For 7 crystals of the Cu3Au type, the table gives lattice parameters a as calculated with PBE in VASP. The mean atomic mass is not a calculated result but follows from the formula.

| crystal | a (Å) | mean atomic mass (u) |
|---|---|---|
| KAl3 | 4.536 | 30.0 |
| Sc3Be | 4.312 | 36.0 |
| HfC3 | 3.366 | 53.6 |
| Ca3Ru | 4.739 | 55.3 |
| HfSi3 | 3.971 | 65.7 |
| HfGe3 | 4.188 | 99.1 |
| Sm3Ta | 4.831 | 158.0 |

Across this table, mean atomic mass and lattice parameter a are not clearly related. The series HfC3 3.366 Å, HfSi3 3.971 Å, HfGe3 4.188 Å replaces one element by the next in its group, and each step raises the lattice parameter a. The 3 crystals that contain hafnium have a mean lattice parameter a of 3.842 Å, the others one of 4.604 Å.